# Table of volume per atom and density for crystals of space group Pmmn

Listed below are 8 crystals of space group Pmmn with their volume per atom and density, as calculated with PET-OMat-S in UPET 0.3.1. Mean atomic masses were taken from the composition given by each formula and were not part of the calculated results.

```
crystal  mean atomic mass (u)  volume per atom (Å³)  density (g/cm³)
InSb                   118.29                 28.36             6.93
V2S5                    37.45                 27.29             2.28
GaSb                    95.74                 24.14             6.59
AlSb                    74.37                 23.55             5.24
AlAg3                   87.65                 17.07             8.53
TaPt3                  191.55                 15.87            20.04
FePd3                   93.78                 14.69            10.60
Nb2CN                   52.96                 11.32             7.77
```

The largest volume per atom was calculated for InSb, at 28.36 Å³, and the smallest volume per atom for Nb2CN, at 11.32 Å³. A larger volume per atom mostly went together with a lower density. An exception was InSb: its volume per atom of 28.36 Å³ was larger than the 23.55 Å³ of AlSb, yet its density, 6.93 g/cm³, was higher than that of AlSb, 5.24 g/cm³. Despite taking up more room per atom, InSb was denser than AlSb. Its atoms weighed 118.29 u on average, against 74.37 u for AlSb, and this explained the result. Another exception was found for TaPt3 and Nb2CN. Although TaPt3 had the larger volume per atom, at 15.87 Å³ compared with 11.32 Å³ for Nb2CN, its density (20.04 g/cm³) was higher than that of Nb2CN (7.77 g/cm³). TaPt3 was the denser of the two even though its volume per atom was larger than that of Nb2CN. The reason was that its atoms were heavier on average, 191.55 u against 52.96 u. Averaged over the 3 crystals that contain antimony, the volume per atom was 25.35 Å³, and over the rest 17.25 Å³. Where a single element was replaced by the one below it in its group, the volume per atom increased each time (AlSb 23.55 Å³, GaSb 24.14 Å³, InSb 28.36 Å³).